The table lists volume per atom and density for 12 crystals of three elements, calculated with SevenNet-0 in SevenNet 0.13.0. The mean atomic mass in the table comes from the formula of each crystal rather than from the calculations.

| crystal | mean atomic mass (u) | volume per atom (Å³) | density (g/cm³) |
|---|---|---|---|
| ZrVSe4 (Pc) | 76 | 21.9 | 5.8 |
| Sr2Ir3O8 (R-3m) | 68 | 14.4 | 7.8 |
| Al2Cd3O6 (R3m) | 44 | 13.0 | 5.7 |
| Mn2AlCo (F-43m) | 49 | 11.8 | 6.9 |
| Co6Pd3Ir (Pm) | 87 | 12.9 | 11.2 |
| Ni3PtSi4 (R3) | 60 | 12.3 | 8.2 |
| ZnCuTe2 (P3m1) | 96 | 27.8 | 5.7 |
| Zn2PCl (P-4m2) | 49 | 24.9 | 3.3 |
| AlGa2P3 (Cm) | 43 | 20.9 | 3.4 |
| TiWN2 (P-3m1) | 65 | 10.0 | 10.8 |
| Ta3WMo2 (Amm2) | 153 | 17.1 | 14.9 |
| Ti2GeO6 (C222) | 29 | 19.2 | 2.5 |

Crystals with a higher mean atomic mass tend to have a higher density as well, though not in every case. A departure from this pattern is seen for ZnCuTe2 and Ni3PtSi4. Their mean atomic masses are 96 u and 60 u, so ZnCuTe2 has the higher mean atomic mass, but the densities are 5.7 g/cm³ and 8.2 g/cm³, so the density of ZnCuTe2 is lower. Density equals mean atomic mass over volume per atom. The atoms of ZnCuTe2 are heavier than those of Ni3PtSi4, but they also take up more room, 27.8 Å³ compared with 12.3 Å³, and this is what makes ZnCuTe2 the less dense crystal. Of all the entries, Ta3WMo2 reaches the highest density and Ti2GeO6 the lowest, with 14.9 g/cm³ and 2.5 g/cm³ respectively.